For 18 crystals that contain sulfur, the table gives the density, minimum optical phonon frequency, maximum zone-centre phonon frequency without LO shift and mean nearest-neighbour distance as obtained from rev-vdW-DF2 calculations carried out with Quantum ESPRESSO 7.5.

| crystal | structure | density (g/cm³) | min. optical phonon at Γ (cm⁻¹) | max. phonon at Γ, no LO shift (cm⁻¹) | mean nearest-neighbour distance (Å) |
|---|---|---|---|---|---|
| In2SeS | P-6m2 | 4.981 | 17.6 | 267.7 | 2.606 |
| ZrS2 | fluorite | 4.255 | 149.7 | 265.5 | 2.700 |
| Al2SeS | P-3m1 | 2.911 | 22.5 | 466.9 | 2.396 |
| WMoTe3S | P3m1 | 8.204 | 25.7 | 388.7 | 2.642 |
| Mo2TeSeS2 | P3m1 | 6.288 | 28.1 | 420.3 | 2.495 |
| WMoSe2S2 | P-6m2 | 7.221 | 25.5 | 417.0 | 2.477 |
| SnS | Cmcm | 5.204 | −71.2 | 233.8 | 2.602 |
| GaInS2 | Cm | 4.660 | 78.0 | 314.3 | 2.420 |
| AlSnPS | P3m1 | 3.545 | 69.0 | 377.2 | 2.449 |
| In2SeS | R3m | 5.012 | 42.0 | 259.2 | 2.603 |
| WMoS4 | P-6m2 | 6.277 | 28.7 | 459.3 | 2.415 |
| GeS | Pnma | 4.158 | 45.0 | 311.1 | 2.462 |
| Ba2SeS | P4/mmm | 4.652 | 56.5 | 149.1 | 3.253 |
| PtSnSe2S2 | Cm | 6.579 | 82.5 | 300.8 | 2.491 |
| MgSnS2 | P4mm | 3.491 | 67.6 | 366.1 | 2.553 |
| MoS2 | R3m | 4.963 | 281.1 | 456.7 | 2.410 |
| MoSnSe2S2 | P-6m2 | 5.636 | −26.4 | 352.8 | 2.580 |
| Al2SeS | P-6m2 | 2.907 | 22.6 | 472.0 | 2.396 |

- The highest maximum zone-centre phonon frequency without LO shift in the table belongs to Al2SeS (P-6m2) (472.0 cm⁻¹), the lowest to Ba2SeS (149.1 cm⁻¹).
- The maximum zone-centre phonon frequency without LO shift and the mean nearest-neighbour distance run roughly against each other: a higher maximum zone-centre phonon frequency without LO shift usually comes with a smaller mean nearest-neighbour distance.
- WMoTe3S and PtSnSe2S2 show that the rule can fail. The maximum zone-centre phonon frequency without LO shift is higher for WMoTe3S (388.7 cm⁻¹) than for PtSnSe2S2 (300.8 cm⁻¹), whereas the mean nearest-neighbour distance is larger for WMoTe3S (2.642 Å) than for PtSnSe2S2 (2.491 Å).
- One more exception involves Mo2TeSeS2 and GaInS2. If we compare the two, the maximum zone-centre phonon frequency without LO shift of Mo2TeSeS2 is higher, 420.3 cm⁻¹ against 314.3 cm⁻¹. Its mean nearest-neighbour distance, however, is larger: 2.495 Å for Mo2TeSeS2 and 2.420 Å for GaInS2.
- Among the entries, 3 crystals contain aluminium. Their maximum zone-centre phonon frequency without LO shift averages 438.7 cm⁻¹, while the others average 330.8 cm⁻¹.

A negative entry in this table should not be read as a frequency below zero. By convention it marks an imaginary frequency, and an imaginary frequency tells us that the structure is not stable in this form.